**Calculated formation energy and volume per atom for a set of crystals of three elements**

Using rev-vdW-DF2 within Quantum ESPRESSO, we calculated the formation energy and volume per atom of 10 crystals of three elements. The results are collected in the table.

```json
[
  {"crystal": "InSiTe3", "structure": "P-31m", "formation energy (eV/atom)": -0.187, "volume per atom (Å³)": 31.28},
  {"crystal": "Bi4SeS", "structure": "P3m1", "formation energy (eV/atom)": -0.185, "volume per atom (Å³)": 30.08},
  {"crystal": "Al2TeSe", "structure": "P-3m1", "formation energy (eV/atom)": -0.551, "volume per atom (Å³)": 28.33},
  {"crystal": "Al2Ge2Te5", "structure": "P-3m1", "formation energy (eV/atom)": -0.247, "volume per atom (Å³)": 27.14},
  {"crystal": "Sn2AsF", "structure": "Pmn2_1", "formation energy (eV/atom)": -0.821, "volume per atom (Å³)": 25.42},
  {"crystal": "Pt2SnSe6", "structure": "P-3m1", "formation energy (eV/atom)": -0.357, "volume per atom (Å³)": 22.52},
  {"crystal": "PdBrCl", "structure": "R3m", "formation energy (eV/atom)": -0.369, "volume per atom (Å³)": 22.38},
  {"crystal": "Ge2SnC", "structure": "P3m1", "formation energy (eV/atom)": 0.471, "volume per atom (Å³)": 19.15},
  {"crystal": "SnPbH8", "structure": "Amm2", "formation energy (eV/atom)": 0.174, "volume per atom (Å³)": 12.03},
  {"crystal": "AlB5N6", "structure": "Amm2", "formation energy (eV/atom)": -1.080, "volume per atom (Å³)": 9.89}
]
```

Among the crystals considered, Ge2SnC has the highest formation energy (0.471 eV/atom), while AlB5N6 has the lowest (−1.080 eV/atom). A comparison of the formation energy with the volume per atom yields no discernible pattern across this set. The 3 crystals that contain aluminium have a mean formation energy of −0.626 eV/atom, compared with −0.182 eV/atom for the remaining entries.